# Calculated maximum gap near the Fermi level and maximum atomic spin moment for point defects in crystals that contain oxygen

The maximum gap near the Fermi level and maximum atomic spin moment shown here for 8 point defects in crystals that contain oxygen come from PBE calculations run in GPAW 26.7.0 with local orbitals.

```
crystal	crystal structure	defect	max. gap near the Fermi level (eV)	max. spin moment of an atom (μB)
Ta3NbO10	Cm	10% N	0.43	0.2
GeO2	P3_121	Ge vacancy, cell of 26 atoms	1.55	0.6
ScZnInO4	Imma	In vacancy, cell of 27 atoms	2.14	0.3
SiO2	rutile	P-doped, +1% biaxial strain in the (001) plane, cell of 24 atoms	1.20	0.3
TiSiO4	C2	4.17% F	3.66	0.1
AsPO4	–	F-doped, sheet, cell of 24 atoms	2.11	0.4
SnSe2O6	Pa-3	Al-doped, cell of 36 atoms	2.70	0.1
ScSbO4	Cmmm	Mn-doped, cell of 24 atoms	0.23	3.5
```

The table shows a tendency for a larger maximum atomic spin moment to go along with a smaller maximum gap near the Fermi level. F-doped AsPO4 and Ta3NbO10 with 10% N go against this tendency. The maximum atomic spin moment of F-doped AsPO4 is larger (0.4 μB against 0.2 μB), but its maximum gap near the Fermi level is larger (2.11 eV against 0.43 eV).